**Change in volume per atom, distance to the site's neighbours and density of states near the Fermi level of point defects in crystals that contain tantalum**

The table gives calculated change in volume per atom, distance to the site's neighbours and density of states near the Fermi level for 17 point defects in crystals that contain tantalum. The calculations were done in GPAW at the PBEsol level.

```
crystal     crystal structure                      defect  change in volume (%)  mean distance to neighbours (Å)  DOS within 0.4 eV of the Fermi level (states/eV per atom)
Ba2TaFeO6              P4/mmm                     16.7% N                  −3.0                            1.908                                                       0.19
TiTa4VC4                 C2/m                    12.5% Mo                  −1.0                            2.095                                                       0.34
Ta2C                CdI2 type  Mo-doped, cell of 27 atoms                  −0.5                            2.142                                                       0.30
Ti2Ta3C5                 C2/m                    16.7% Nb                   0.0                            2.211                                                       0.30
TaC                 rock salt  Rh-doped, cell of 32 atoms                  −0.3                            2.219                                                       0.36
ZrTa2C3                  C2/m                       25% W                  −1.4                            2.227                                                       0.31
Zr2TaC               P6_3/mmc                       25% O                  −0.8                            2.270                                                       0.81
TaNb5C6                   R32   S-doped, cell of 24 atoms                   3.4                            2.326                                                       0.46
TaNbC                    P2/m   P-doped, cell of 24 atoms                   3.0                            2.339                                                       0.42
Ta5NbC6                  P2/m                     8.33% P                   3.9                            2.422                                                       0.30
Ta4Nb2N3                 C2/m                      25% Sb                   5.7                            2.570                                                       0.35
TaWAs2                   Pmm2                      25% Nb                   0.0                            2.581                                                       0.41
Ti2TaCo9               P4/mmm                    11.1% Al                   3.3                            2.600                                                       0.98
TaNbC2                    P-6                    11.1% Pb                   1.8                            2.619                                                       0.41
TaWMo2                   P2/m                      25% Zr                   0.9                            2.776                                                       0.51
TaNb2MoAs8                 Cm                    6.25% Al                   0.1                            2.800                                                       0.31
Ta3Si                   Pm-3n                      25% Bi                   4.1                            2.977                                                       0.73
```

The change in volume per atom ranges from −3.0 % for Ba2TaFeO6 with 16.7% N up to 5.7 % for Ta4Nb2N3 with 25% Sb. When we compare the distance to the site's neighbours with the change in volume per atom, we see that a larger distance to the site's neighbours usually comes with a larger change in volume per atom. This does not hold for TaNb2MoAs8 with 6.25% Al and Ta5NbC6 with 8.33% P, though: the distance to the site's neighbours of TaNb2MoAs8 with 6.25% Al is larger (2.800 Å compared with 2.422 Å), yet its change in volume per atom is smaller than that of Ta5NbC6 with 8.33% P (0.1 % compared with 3.9 %). We split the table into the 6 crystals that contain niobium and the others. The mean change in volume per atom is 3.0 % for the first group and 0.1 % for the second.